Computed ionisation energy and minimum direct gap, films that contain selenium

Here we list 7 films that contain selenium together with their ionisation energy and minimum direct gap. The values are results of PW91 calculations that we run in VASP. We relax the crystal structures with PBEsol before these calculations.

| crystal | crystal structure | film | ionisation energy (eV) | minimum direct gap (eV) |
|---|---|---|---|---|
| ZnCdSe2(11-20) | P3m1 | 8.3 Å | 5.86 | 1.81 |
| MgHg2SeS2(100) | I-4m2 | 4.2 Å | 5.60 | 1.50 |
| ZnHgSeS(11-20) | P3m1 | 8.0 Å | 5.68 | 1.32 |
| CdPb2SeS2(10-10) | P-3m1 | 7.1 Å | 5.07 | 1.19 |
| Pb3TeSeS(11-20) | P3m1 | 6.5 Å | 4.55 | 0.83 |
| Ge2SnTe2Se(010) | Cm | 4.2 Å | 4.49 | 0.62 |
| HgGeSe2(100) | Pmn2_1 | 7.8 Å | 5.45 | 0.47 |

Most crystals that have a higher ionisation energy also show a larger minimum direct gap. Compare HgGeSe2(100) with Pb3TeSeS(11-20): HgGeSe2(100) has the higher ionisation energy, 5.45 eV against 4.55 eV, while its minimum direct gap of 0.47 eV is smaller than the 0.83 eV of Pb3TeSeS(11-20). For the 3 crystals that contain mercury, the mean ionisation energy is 5.58 eV. For all others it is 4.99 eV. ZnCdSe2(11-20) shows the highest ionisation energy in the table, at 5.86 eV, while Ge2SnTe2Se(010) has the lowest, at 4.49 eV.